# Distance to the site's neighbours and change in volume per atom of barium-doped crystals

The table lists the distance to the site's neighbours and change in volume per atom of 7 barium-doped crystals. All values were calculated with r2SCAN in VASP.

```
crystal     crystal structure                      defect  mean distance to neighbours (Å)  change in volume (%)
SrPd2Ge2               I4/mmm  Ba-doped, cell of 25 atoms                            3.474                   1.8
CsCl                rock salt  Ba-doped, cell of 32 atoms                            3.139                  −1.7
SrB6                    Pm-3m  Ba-doped, cell of 56 atoms                            3.101                   0.7
K3Nb3B2O12               P31m  Ba-doped, cell of 40 atoms                            3.046                  −0.1
SrAu2O4                I4_1/a  Ba-doped, cell of 28 atoms                            2.730                   2.2
Hf3N4                   I-43d  Ba-doped, cell of 28 atoms                            2.672                  10.6
NaFeO2                   C2/m  Ba-doped, cell of 32 atoms                            2.512                   5.7
```

The change in volume per atom ranges from −1.7 % for Ba-doped CsCl to 10.6 % for Ba-doped Hf3N4. Crystals with a larger distance to the site's neighbours mostly have a smaller change in volume per atom. Ba-doped SrPd2Ge2 is an exception. Its distance to the site's neighbours is larger than that of Ba-doped K3Nb3B2O12 (3.474 Å against 3.046 Å). But its change in volume per atom is larger: 1.8 % against −0.1 %.